**The density of states near the Fermi level, volume per atom and density of crystals that contain titanium**

We calculated the density of states near the Fermi level, volume per atom and density for 16 crystals that contain titanium with WC in GPAW. The results are given in the table.

```
crystal                DOS within 0.2 eV of the Fermi level (states/eV per atom)  volume per atom (Å³)  density (g/cm³)
TiAlMo (half-Heusler)                                                       1.44                  18.5              5.1
TiCu4Pt (F-43m)                                                             0.41                  12.7             10.9
HfTiN2 (P4/mmm)                                                             0.40                  10.6             10.0
TiTaRu2 (P4/mmm)                                                            0.79                  14.9             12.0
TiAl2 (I4/mmm)                                                              0.51                  15.9              3.5
TiMoSi (half-Heusler)                                                       0.86                  17.3              5.5
TiAlCoMo (Pmmm)                                                             1.05                  13.7              7.0
TiAl (P4/nmm)                                                               0.93                  16.1              3.8
TiAlCoAg (P4mm)                                                             0.88                  14.1              7.1
Zr2TiZn (P4/mmm)                                                            1.13                  18.9              6.5
ZrTi2C3 (P-3m1)                                                             0.15                  10.9              5.7
TiTaWMo (Cmm2)                                                              1.07                  16.1             13.1
TiCu (CsCl type)                                                            0.86                  14.1              6.5
TiC (P6_3/mmc)                                                              0.12                  11.8              4.2
TiMoGe4 (P4/mmm)                                                            0.38                  15.3              7.9
TiTa2CN2 (P-6m2)                                                            0.70                  10.6             11.8
```

For the 3 entries that contain carbon, the mean volume per atom came to 11.1 Å³, whereas the other entries gave 15.2 Å³. The table showed a tendency for the volume per atom to be larger in crystals whose density of states near the Fermi level was higher. For TiAlCoMo compared with TiAl2, the tendency was reversed. The density of states near the Fermi level was 1.05 states/eV per atom against 0.51 states/eV per atom, while the volume per atom was 13.7 Å³ against 15.9 Å³, so TiAlCoMo had the higher density of states near the Fermi level and still the smaller volume per atom. Another departure appeared when TiTa2CN2 was compared with TiMoGe4. Although TiTa2CN2 had a higher density of states near the Fermi level (0.70 states/eV per atom versus 0.38 states/eV per atom), the volume per atom we obtained for it, 10.6 Å³, was smaller than that of TiMoGe4, which was 15.3 Å³.